Computed values of effective electron mass and band gap: crystals that contain nitrogen

Listed below are 11 crystals that contain nitrogen with their effective electron mass and band gap, as obtained from PBEsol calculations in ABINIT. The mean atomic mass follows directly from the formula of each crystal and is not a result of the calculations.

```json
[
  {"crystal": "GaIn3N4", "structure": "R-3m", "electron mass (mₑ)": 0.1, "band gap (eV)": 0.3, "mean atomic mass (u)": 58.78},
  {"crystal": "YInN2", "structure": "Pm", "electron mass (mₑ)": 0.1, "band gap (eV)": 1.0, "mean atomic mass (u)": 57.94},
  {"crystal": "Sc2AlIn3N6", "structure": "Amm2", "electron mass (mₑ)": 0.2, "band gap (eV)": 1.3, "mean atomic mass (u)": 45.45},
  {"crystal": "Sc2AlIn3N6", "structure": "Pm", "electron mass (mₑ)": 0.4, "band gap (eV)": 1.7, "mean atomic mass (u)": 45.45},
  {"crystal": "ZrGe2N4", "structure": "R3m", "electron mass (mₑ)": 0.2, "band gap (eV)": 0.9, "mean atomic mass (u)": 41.79},
  {"crystal": "Sc3GaN4", "structure": "Pm", "electron mass (mₑ)": 0.6, "band gap (eV)": 1.1, "mean atomic mass (u)": 32.58},
  {"crystal": "Al3InN4", "structure": "C2/m", "electron mass (mₑ)": 0.3, "band gap (eV)": 1.9, "mean atomic mass (u)": 31.47},
  {"crystal": "YAl3N4", "structure": "P-43m", "electron mass (mₑ)": 0.3, "band gap (eV)": 2.4, "mean atomic mass (u)": 28.23},
  {"crystal": "ScAl3N4", "structure": "P-43m", "electron mass (mₑ)": 0.7, "band gap (eV)": 3.2, "mean atomic mass (u)": 22.74},
  {"crystal": "NaLiSi4N6", "structure": "Cm", "electron mass (mₑ)": 0.5, "band gap (eV)": 4.5, "mean atomic mass (u)": 18.86},
  {"crystal": "B4PN3", "structure": "P-43m", "electron mass (mₑ)": 0.3, "band gap (eV)": 1.5, "mean atomic mass (u)": 14.53}
]
```

A larger band gap mostly goes with a larger effective electron mass in this set. The tendency does not hold in every case. Compare Al3InN4 and Sc3GaN4: the former has the larger band gap (1.9 eV against 1.1 eV), but its effective electron mass is smaller (0.3 mₑ against 0.6 mₑ). Averaged over the 4 crystals that contain scandium, the effective electron mass is 0.5 mₑ. Over the others it is 0.3 mₑ.